## Crystals that contain niobium, computed formation energy, effective hole mass and minimum direct gap

This table holds calculated formation energy, effective hole mass and minimum direct gap for 18 crystals that contain niobium. The calculations used r2SCAN as implemented in GPAW. Mean atomic mass is taken from the formula, not from the calculations.

| crystal | formation energy (eV/atom) | hole mass (mₑ) | minimum direct gap (eV) | mean atomic mass (u) |
|---|---|---|---|---|
| CsNbO3 (Amm2) | −2.65 | 2.86 | 4.85 | 54.8 |
| La2TaNbO8 (P2) | −3.48 | 1.94 | 4.16 | 56.6 |
| NaNbO3 (R3m) | −2.75 | 1.64 | 4.14 | 32.8 |
| ScNbSi2O8 (I-4m2) | −3.11 | 2.43 | 3.55 | 26.8 |
| Ta3NbO10 (Pmm2) | −3.00 | 1.82 | 2.93 | 56.8 |
| YNbO4 (I-4m2) | −3.35 | 2.82 | 2.84 | 41.0 |
| ScNbO4 (I-4m2) | −3.34 | 2.44 | 2.79 | 33.6 |
| NbAlO4 (I-4m2) | −3.01 | 2.84 | 2.26 | 30.6 |
| NbInPb2O6 (P4/mmm) | −1.93 | 0.67 | 2.07 | 71.8 |
| Nb2MoO8 (Cmm2) | −2.60 | 2.27 | 2.01 | 37.3 |
| NbAlPb2O6 (Pmm2) | −2.34 | 0.51 | 1.93 | 63.0 |
| NaNbN2 (R-3m) | −0.99 | 0.34 | 1.61 | 36.0 |
| KNbS3 (R3m) | −1.21 | 0.66 | 1.55 | 45.6 |
| NbFeP (half-Heusler) | −0.63 | 0.87 | 1.45 | 59.9 |
| Na2TaNbSe6 (R3) | −0.89 | 0.75 | 1.04 | 79.4 |
| LaNbS4 (C2/c) | −1.65 | 0.51 | 0.88 | 60.0 |
| KNbSe3 (R3m) | −0.98 | 0.52 | 0.84 | 73.8 |
| NbCu3Se4 (I-42m) | −0.46 | 0.59 | 0.50 | 74.9 |

Where the minimum direct gap is larger, the formation energy is usually lower. One case against the trend: for CsNbO3 the minimum direct gap is 4.85 eV and the formation energy is −2.65 eV/atom, for YNbO4 the minimum direct gap is 2.84 eV and the formation energy is −3.35 eV/atom. The larger minimum direct gap here comes with the higher formation energy. The 11 crystals that contain oxygen have a mean minimum direct gap of 3.05 eV, the others one of 1.12 eV. CsNbO3 has the largest minimum direct gap in the table (4.85 eV), and NbCu3Se4 has the smallest minimum direct gap (0.50 eV).